We calculate the change in volume per atom, distance to the site's neighbours and maximum atomic spin moment of 12 point defects in crystals that contain potassium with PBEsol, using GPAW, and collect the results below.

\begin{tabular}{lrrrrr}
\hline
crystal & crystal structure & defect & change in volume (\%) & mean distance to neighbours (Å) & max. spin moment of an atom (μB) \\
\hline
K2MnS2 & Ibam & 12.5\% Ba & -1.40 & 3.3627 & 3.92 \\
RbKH2 & P4/mmm & 25\% O & -4.99 & 3.1090 & 0.31 \\
KCl & rock salt & 25\% O & -6.59 & 3.0508 & 0.54 \\
KCrS2 & R-3m & Na-doped, cell of 28 atoms & -1.38 & 2.9984 & 2.74 \\
KLaO2 & R-3m & Ba-doped, cell of 28 atoms & 1.54 & 2.6404 & 0.06 \\
K6ZnS4 & P6\_3mc & 12.5\% As & 2.26 & 2.4698 & 0.26 \\
K2TiCuS4 & P-6m2 & Se-doped, cell of 32 atoms & 1.18 & 2.4670 & 0.28 \\
K2PdBr4 & P4/mmm & 25\% Cu & -0.12 & 2.4139 & 0.41 \\
K2OsBr6 & Fm-3m & Cl-doped, cell of 36 atoms & -0.55 & 2.3277 & 1.29 \\
KLaTi2O6 & P4/mmm & N-doped, cell of 40 atoms & 0.56 & 1.9238 & 0.21 \\
KGaF4 & I-4m2 & Zn-doped, cell of 30 atoms & 0.62 & 1.8251 & 0.24 \\
Rb2KVF6 & Fm-3m & 16.7\% O & -1.07 & 1.6453 & 0.97 \\
\hline
\end{tabular}

The maximum atomic spin moment and the change in volume per atom mostly move in opposite directions across the table. Cl-doped K2OsBr6 and RbKH2 with 25% O go the other way. Cl-doped K2OsBr6 has the larger maximum atomic spin moment, 1.29 μB against 0.31 μB, and still its change in volume per atom is larger, -0.55 % against -4.99 %. K2MnS2 with 12.5% Ba has the largest maximum atomic spin moment in the table, at 3.92 μB, and Ba-doped KLaO2 the smallest, at 0.06 μB. Crystals that contain sulfur, 4 in all, average 1.80 μB in maximum atomic spin moment, against 0.50 μB for the remainder.